Zirconium-doped crystals: density of states near the Fermi level and change in volume per atom

Below are 13 zirconium-doped crystals. For each one the table gives the density of states near the Fermi level and change in volume per atom, as calculated with PBEsol in the unnamed plane-wave code.

| crystal | crystal structure | defect | DOS within 0.4 eV of the Fermi level (states/eV per atom) | change in volume (%) |
|---|---|---|---|---|
| La | fcc | Zr-doped, cell of 36 atoms | 1.598 | -1.43 |
| CaAl2Ni3 | P6/mmm | Zr-doped, cell of 36 atoms | 0.496 | -1.37 |
| ThOs2B2 | Fddd | Zr-doped, cell of 30 atoms | 0.374 | -1.24 |
| Au5Sn | R32 | Zr-doped, cell of 24 atoms | 0.329 | -0.39 |
| Hf2Au | I4/mmm | Zr-doped, −0.75% biaxial strain in the (001) plane, cell of 27 atoms | 0.494 | 0.12 |
| Hf4TiN5 | I4/mmm | Zr-doped, cell of 50 atoms | 0.338 | 0.15 |
| Hf5Ge3 | P6_3/mcm | Zr-doped, cell of 32 atoms | 0.499 | 0.20 |
| TaAlCo2 | Heusler | Zr-doped, cell of 32 atoms | 0.538 | 0.73 |
| TiIr3 | Cu3Au type | Zr-doped, cell of 32 atoms | 0.726 | 1.04 |
| NbB2 | P6/mmm | Zr-doped, cell of 24 atoms | 0.316 | 1.20 |
| PtSi | Pnma | Zr-doped, cell of 32 atoms | 0.294 | 1.35 |
| Ti3In | P6_3/mmc | Zr-doped, cell of 24 atoms | 1.235 | 1.39 |
| RuO2 | P4_2/mnm | Zr-doped, cell of 24 atoms | 0.639 | 3.09 |

For these crystals, change in volume per atom and density of states near the Fermi level do not follow each other in any clear way. At the top end of the density of states near the Fermi level range sits Zr-doped La with 1.598 states/eV per atom, and at the bottom end sits Zr-doped PtSi with 0.294 states/eV per atom.